The table below lists transverse speed of sound, Young's modulus, longitudinal speed of sound and Poisson's ratio for 12 crystals that contain bromine, all calculated with MACE-MPA-0 in MACE.

```json
[
  {"crystal": "LiBr (rock salt)", "transverse speed of sound (km/s)": 2.16, "Young's modulus (GPa)": 39.84, "longitudinal speed of sound (km/s)": 3.725, "Poisson's ratio": 0.2455},
  {"crystal": "Ta4PBr (P4mm)", "transverse speed of sound (km/s)": 1.70, "Young's modulus (GPa)": 84.78, "longitudinal speed of sound (km/s)": 2.978, "Poisson's ratio": 0.2600},
  {"crystal": "NaScPBr (R3m)", "transverse speed of sound (km/s)": 2.56, "Young's modulus (GPa)": 51.07, "longitudinal speed of sound (km/s)": 4.530, "Poisson's ratio": 0.2644},
  {"crystal": "NaSr2BrO6 (Fm-3m)", "transverse speed of sound (km/s)": 3.23, "Young's modulus (GPa)": 128.48, "longitudinal speed of sound (km/s)": 5.742, "Poisson's ratio": 0.2684},
  {"crystal": "K2BrCl (P4/mmm)", "transverse speed of sound (km/s)": 1.71, "Young's modulus (GPa)": 19.92, "longitudinal speed of sound (km/s)": 3.159, "Poisson's ratio": 0.2940},
  {"crystal": "La2Te2BrCl (P2_1/c)", "transverse speed of sound (km/s)": 2.07, "Young's modulus (GPa)": 67.27, "longitudinal speed of sound (km/s)": 3.861, "Poisson's ratio": 0.2986},
  {"crystal": "Cs2BrCl (P4/mmm)", "transverse speed of sound (km/s)": 1.26, "Young's modulus (GPa)": 16.47, "longitudinal speed of sound (km/s)": 2.375, "Poisson's ratio": 0.3062},
  {"crystal": "CsBaBr3 (Pnma)", "transverse speed of sound (km/s)": 1.18, "Young's modulus (GPa)": 14.04, "longitudinal speed of sound (km/s)": 2.239, "Poisson's ratio": 0.3087},
  {"crystal": "RbScPBr (R3m)", "transverse speed of sound (km/s)": 2.15, "Young's modulus (GPa)": 42.87, "longitudinal speed of sound (km/s)": 4.100, "Poisson's ratio": 0.3092},
  {"crystal": "Cs4GePb3Br12 (Im-3m)", "transverse speed of sound (km/s)": 1.43, "Young's modulus (GPa)": 23.39, "longitudinal speed of sound (km/s)": 2.732, "Poisson's ratio": 0.3117},
  {"crystal": "CsPbBr3 (cubic perovskite)", "transverse speed of sound (km/s)": 1.34, "Young's modulus (GPa)": 21.20, "longitudinal speed of sound (km/s)": 2.669, "Poisson's ratio": 0.3311},
  {"crystal": "Na3BrCl2 (P-6m2)", "transverse speed of sound (km/s)": 1.78, "Young's modulus (GPa)": 20.55, "longitudinal speed of sound (km/s)": 3.552, "Poisson's ratio": 0.3312}
]
```

The highest Young's modulus in the table belongs to NaSr2BrO6, at 128.48 GPa, and the lowest to CsBaBr3, at 14.04 GPa. Sorting by Young's modulus mostly sorts by longitudinal speed of sound as well: crystals with a higher Young's modulus generally show a higher longitudinal speed of sound. Compare Ta4PBr with LiBr: Ta4PBr has the higher Young's modulus, 84.78 GPa against 39.84 GPa, and still its longitudinal speed of sound is lower, 2.978 km/s against 3.725 km/s. A further case is Cs4GePb3Br12. With 23.39 GPa, it has the higher Young's modulus compared with 19.92 GPa for K2BrCl, yet its longitudinal speed of sound of 2.732 km/s is lower than the 3.159 km/s found for K2BrCl. Averaged over the 4 crystals that contain caesium, the Young's modulus is 18.77 GPa. The others average 56.85 GPa.

Whether all of these crystals can be made is not something these calculations reveal, and some of them have only been described on paper.